Table of maximum atomic spin moment and density of states near the Fermi level for crystals of two elements

None of the numbers below were measured. The maximum atomic spin moment and density of states near the Fermi level of these 10 crystals of two elements were calculated with LAK in VASP. Before these calculations, the structures had been relaxed with PBE. Mean atomic masses need no calculations of this kind, since the formula fixes them.

```
crystal	mean atomic mass (u)	max. spin moment of an atom (μB)	DOS within 0.2 eV of the Fermi level (states/eV per atom)
Al4Co (R-3m)	33.37	1.4	0.4
Co3Ir (Pmm2)	92.25	2.0	0.7
FeCl2 (rutile)	42.25	3.7	1.2
MnSi (P2_13)	41.51	2.4	0.3
FeCo7 (Cmm2)	58.55	2.9	0.8
TiAu (Pmma)	122.42	0.9	0.7
NiAu (WC type)	127.83	0.8	1.5
Mn2O3 (R-3c)	31.57	3.8	0.4
DyBi (rock salt)	185.74	4.5	3.2
Fe3Co (Cu3Au type)	56.62	2.9	0.9
```

DyBi has the largest maximum atomic spin moment in the table, at 4.5 μB, and NiAu the smallest, at 0.8 μB. Whatever the maximum atomic spin moment, the density of states near the Fermi level seems to go its own way in this table.